Calculated values of maximum zone-centre phonon frequency without LO shift, density and minimum optical phonon frequency for crystals of two elements

Calculations with PBE in CP2K 2026.2 supply the maximum zone-centre phonon frequency without LO shift, density and minimum optical phonon frequency of 12 crystals of two elements, and the table collects the results.

\begin{tabular}{lrrr}
\hline
crystal & max. phonon at Γ, no LO shift (cm⁻¹) & density (g/cm³) & min. optical phonon at Γ (cm⁻¹) \\
\hline
FeSe2 (Pnnm) & 305.8 & 6.991 & 143.52 \\
Ti3Al (P6\_3/mmc) & 306.2 & 4.232 & 140.43 \\
MoP2 (P6\_3/mmc) & 557.7 & 5.237 & 91.12 \\
SiGe3 (R3m) & 382.2 & 4.441 & 68.72 \\
PdSb2 (Pa-3) & 183.0 & 8.028 & 59.66 \\
Ge7C (P3m1) & 593.3 & 5.127 & 50.47 \\
ZrSe2 (I-42d) & 260.6 & 3.882 & 44.13 \\
PtGe (Pnma) & 241.9 & 13.074 & 42.57 \\
Li2O (Pn-3m) & 717.7 & 1.340 & 30.64 \\
Cd7Sb (P4/mmm) & 107.7 & 7.831 & -25.71 \\
Hg2Bi (cubic Laves) & 124.0 & 12.272 & -34.29 \\
Nb2S5 (C2/m) & 474.6 & 2.706 & -108.13 \\
\hline
\end{tabular}

Of all the crystals in the table, PtGe has the highest density, at 13.074 g/cm³, whereas Li2O has the lowest density, at 1.340 g/cm³. A general trend links the two properties, in that a higher maximum zone-centre phonon frequency without LO shift usually comes with a lower density. Compare MoP2 with ZrSe2: MoP2 has the higher maximum zone-centre phonon frequency without LO shift, 557.7 cm⁻¹ against 260.6 cm⁻¹, while its density of 5.237 g/cm³ is higher than the 3.882 g/cm³ of ZrSe2.

Where a frequency in the table is negative, it should be read as an imaginary frequency. Such a mode tells us that the structure, as given here, is not stable.